Below are 8 films with (10-10) faces with their work function and density of states near the Fermi level. The values come from calculations with PBE, run in CP2K. The structures were relaxed with PBEsol before these calculations.

| crystal | crystal structure | film | work function (eV) | DOS within 0.2 eV of the Fermi level (states/eV per atom) |
|---|---|---|---|---|
| Al2Cu(10-10) | CdI2 type | 9.8 Å | 4.309 | 0.356 |
| Ti2Ga(10-10) | P6_3/mmc | 11.6 Å | 3.894 | 1.468 |
| TiNbAl2Ru4(10-10) | R-3m | 5.0 Å | 4.234 | 0.757 |
| Pd2Ge(10-10) | P-62m | 11.6 Å | 4.455 | 0.289 |
| LuY(10-10) | R-3m | 7.0 Å | 3.090 | 1.931 |
| PtTe(10-10) | NiAs type | 14.6 Å | 4.567 | 0.552 |
| Ti2NbAl3(10-10) | P-3m1 | 11.7 Å | 4.025 | 0.829 |
| Hf2TiN3(10-10) | P-3m1 | 5.4 Å | 3.934 | 0.411 |

Of these crystals, LuY(10-10) has the highest density of states near the Fermi level, at 1.931 states/eV per atom. Pd2Ge(10-10) has the lowest density of states near the Fermi level, at 0.289 states/eV per atom. Most pairs of crystals follow one pattern. The one with the larger work function has the lower density of states near the Fermi level.

Not every pair fits. For TiNbAl2Ru4(10-10) the work function is 4.234 eV, for Hf2TiN3(10-10) it is 3.934 eV, so TiNbAl2Ru4(10-10) has the larger work function. Its density of states near the Fermi level, 0.757 states/eV per atom, is still higher than that of Hf2TiN3(10-10), 0.411 states/eV per atom. Ti2Ga(10-10) and Hf2TiN3(10-10) have nearly the same work function, 3.894 eV and 3.934 eV. Their density of states near the Fermi level differs clearly, 1.468 states/eV per atom against 0.411 states/eV per atom.